**Crystals of space group Imm2 that contain nickel: maximum atomic spin moment and formation energy**

The table lists the maximum atomic spin moment and formation energy of 10 crystals of space group Imm2 that contain nickel, calculated with PBEsol in Quantum ESPRESSO 7.5. The mean atomic mass follows directly from the formula.

```
crystal   mean atomic mass (u)  max. spin moment of an atom (μB)  formation energy (eV/atom)
Ni3Au                       93                              0.62                      0.1591
NiCuRh                      75                              0.73                      0.0907
Co3Ni                       59                              1.71                     −0.0044
CoNiCu                      60                              1.73                      0.0892
Co2NiCu                     60                              1.73                      0.0972
CoNiPt                     104                              1.92                     −0.0730
MnFeNi2                     57                              2.23                      0.0038
Fe2CoNi                     57                              2.25                      0.0497
FeCoNiPt                    92                              2.71                     −0.0745
FeNiPt                     103                              2.88                     −0.1588
```

FeNiPt has the largest maximum atomic spin moment in the table, 2.88 μB, and Ni3Au the smallest, 0.62 μB. Where the formation energy is higher, the maximum atomic spin moment tends to be smaller. Fe2CoNi goes against this: its formation energy is higher than that of Co3Ni (0.0497 eV/atom against −0.0044 eV/atom), yet its maximum atomic spin moment is larger (2.25 μB against 1.71 μB). NiCuRh and CoNiCu almost match in formation energy (0.0907 eV/atom against 0.0892 eV/atom). Their maximum atomic spin moments, 0.73 μB and 1.73 μB, do not.